For 6 crystals of four elements, effective electron mass and minimum direct gap were computed using optB86b-vdW in VASP, and the results are collected below. Geometries come from an earlier relaxation with PBE. No calculation lies behind the mean atomic mass. It is fixed by the composition in the formula.

| crystal | structure | electron mass (mₑ) | minimum direct gap (eV) | mean atomic mass (u) |
|---|---|---|---|---|
| LaYAl2O6 | I-42m | 0.7 | 3.70 | 37.78 |
| KLaZr2O6 | Pmm2 | 0.8 | 3.57 | 45.64 |
| KScZr2O6 | Pmm2 | 2.8 | 3.40 | 36.25 |
| ScPb2BiO6 | Imm2 | 0.6 | 1.51 | 76.43 |
| PbBiSbO6 | P312 | 0.4 | 1.34 | 70.44 |
| Mg2HfTiO6 | P4/mmm | 0.3 | 1.17 | 37.10 |

Between Mg2HfTiO6 (1.17 eV) and LaYAl2O6 (3.70 eV) lies the whole spread of minimum direct gap in this table. In general, minimum direct gap and effective electron mass go up together here, with a few departures. Not every pair fits. LaYAl2O6 has 3.70 eV for the minimum direct gap and KScZr2O6 has 3.40 eV, but the effective electron mass of LaYAl2O6 (0.7 mₑ) is smaller than that of KScZr2O6 (2.8 mₑ).